# Mean nearest-neighbour distance and formation energy of crystals that contain aluminium from calculation

Here we gather the calculated mean nearest-neighbour distance and formation energy of 13 crystals that contain aluminium. Every value was obtained with PBE using Quantum ESPRESSO.

```
crystal            mean nearest-neighbour distance (Å)  formation energy (eV/atom)
Al3GaFeNi3 (P4mm)                                2.493                      -0.493
AlGa2SbAs2 (Imm2)                                2.518                      -0.282
Sc2AlGaN4 (Cm)                                   2.122                      -1.177
Al12W (Im-3)                                     2.736                      -0.083
Al12AgAu3 (Im-3m)                                2.868                      -0.082
Al2CoAg (R3m)                                    2.607                       0.055
AlCo (WC type)                                   2.469                      -0.305
AlW3 (Fm-3m)                                     2.736                       0.152
YAlO3 (R32)                                      2.027                      -3.081
Al3Ga2As5 (R3m)                                  2.483                      -0.431
TiAlNi2 (Heusler)                                2.554                      -0.615
AlWN2 (Imm2)                                     2.136                      -0.318
AlGa3Sb2P2 (Amm2)                                2.490                      -0.248
```

- The formation energy ranges from -3.081 eV/atom for YAlO3 up to 0.152 eV/atom for AlW3, so these two crystals mark the lowest and the highest formation energy in the table.
- A general trend links the two properties, in that a larger mean nearest-neighbour distance usually comes with a higher formation energy.
- TiAlNi2 and AlCo run against this tendency. TiAlNi2 has the larger mean nearest-neighbour distance (2.554 Å against 2.469 Å), while its formation energy of -0.615 eV/atom is lower than the -0.305 eV/atom of AlCo.
- Likewise, Al3GaFeNi3 has a larger mean nearest-neighbour distance than AlWN2, at 2.493 Å compared with 2.136 Å, and yet the formation energy of Al3GaFeNi3 (-0.493 eV/atom) is lower than that of AlWN2 (-0.318 eV/atom).